Computed density of states near the Fermi level, mean nearest-neighbour distance and density of crystals of space group P4/mmm

Calculations with PBEsol in VASP supplied the density of states near the Fermi level, mean nearest-neighbour distance and density shown for the 15 crystals of space group P4/mmm in this table.

| crystal | DOS within 0.2 eV of the Fermi level (states/eV per atom) | mean nearest-neighbour distance (Å) | density (g/cm³) |
|---|---|---|---|
| FeNi3Pt2 | 1.29 | 2.53 | 14.058 |
| WMoN2 | 0.66 | 2.15 | 12.815 |
| NbCo6Mo | 0.98 | 2.49 | 9.973 |
| Fe6RuGe | 1.02 | 2.46 | 9.168 |
| MnGa | 0.47 | 2.60 | 8.103 |
| VZn2Ge | 0.84 | 2.63 | 7.676 |
| La6InHgC2 | 0.98 | 2.78 | 7.145 |
| Ba2CuHgO4 | 0.09 | 2.15 | 6.938 |
| ZnAl3Ni4 | 0.47 | 2.47 | 6.774 |
| Ga2PBr | 0.34 | 2.94 | 5.331 |
| FeSi2 | 0.36 | 2.34 | 5.075 |
| RbLaSn2S6 | 0.17 | 2.69 | 4.418 |
| Mg2CdSnS4 | 0.08 | 2.64 | 4.265 |
| Al5Ag | 0.37 | 2.82 | 4.144 |
| LiCuH2 | 0.12 | 1.80 | 3.889 |

At 2.94 Å, the mean nearest-neighbour distance of Ga2PBr is the largest listed, whereas that of LiCuH2, at 1.80 Å, is the smallest. Plotted against each other, the density and the mean nearest-neighbour distance of these crystals scatter without a clear trend.